For 11 elemental crystals we calculated the volume per atom and density with PBE, using VASP. The results are collected in the table below.

| crystal | structure | volume per atom (Å³) | density (g/cm³) |
|---|---|---|---|
| Ir | I4_1/amd | 16.23 | 19.67 |
| Zn | P-6m2 | 16.21 | 6.70 |
| Ge | P6_3/mcm | 20.20 | 5.97 |
| Ge | C2 | 25.37 | 4.75 |
| Se | C2 | 29.80 | 4.40 |
| Ge | P4_322 | 27.84 | 4.33 |
| C | P4_232 | 7.35 | 2.71 |
| P | P-6c2 | 21.03 | 2.45 |
| S | P4_2/mmc | 35.75 | 1.49 |
| Na | Fmmm | 38.71 | 0.99 |
| K | Fm-3m | 88.20 | 0.74 |

Sorting by volume per atom and by density gives broadly opposite orders, since crystals with a larger volume per atom tend to have a lower density. When Ge (P6_3/mcm) and C are compared, the tendency is reversed: Ge (P6_3/mcm) has the larger volume per atom, 20.20 Å³ against 7.35 Å³, yet its density is higher, 5.97 g/cm³ against 2.71 g/cm³. Why is Ge (P6_3/mcm) denser than C when its volume per atom is larger? Its atoms are heavier on average, at 73 u compared with 12 u, and with density being mean atomic mass over volume per atom, the mass difference wins. Se and P form a further exception. Se has 29.80 Å³ for its volume per atom and P has 21.03 Å³, so the volume per atom of Se is larger. Even so, Se has a density of 4.40 g/cm³, which is higher than the 2.45 g/cm³ of P. Although the atoms of Se take up more room than those of P, Se has the higher density. Its mean atomic mass is 79 u, compared with 31 u for P, and since density is mean atomic mass over volume per atom, this difference in mass decides the comparison. Ir and Zn have nearly the same volume per atom (16.23 Å³ and 16.21 Å³), but clearly different density: 19.67 g/cm³ against 6.70 g/cm³.